Below are density of states near the Fermi level and distance to the site's neighbours of 12 point defects in crystals that contain aluminium. None of the values is measured. They were computed in the unnamed plane-wave code with PBEsol.

```
crystal    crystal structure                                            defect  DOS within 0.4 eV of the Fermi level (states/eV per atom)  mean distance to neighbours (Å)
Al3AsN2                I-4m2  20% Se, −0.75% biaxial strain in the (001) plane                                                      0.115                           2.3964
Zr2Al4C5                R-3m                         N-doped, cell of 33 atoms                                                      0.115                           2.0507
AlB2                  P6/mmm                        Si-doped, cell of 24 atoms                                                      0.129                           2.3970
Al3Pt2                 P-3m1                        Sn-doped, cell of 45 atoms                                                      0.183                           2.8811
TaNb3Al12               P2/m                        Ge-doped, cell of 32 atoms                                                      0.219                           2.8161
Al2Cu                 I4/mcm                                            25% Na                                                      0.324                           3.0234
AlNi               CsCl type                        Cd-doped, cell of 32 atoms                                                      0.405                           2.6298
Al                       fcc                                           3.7% Ta                                                      0.431                           2.8050
TiAlMo2C2           P6_3/mmc                                             25% V                                                      0.443                           2.0128
TiAl3                 I4/mmm                        Mn-doped, cell of 36 atoms                                                      0.460                           2.7743
AlRu               CsCl type                        Pd-doped, cell of 32 atoms                                                      0.720                           2.6199
AlInIr6               P4/mmm                        Co-doped, cell of 32 atoms                                                      0.994                           2.7518
```

There is no clear pattern between the density of states near the Fermi level and the distance to the site's neighbours in this data.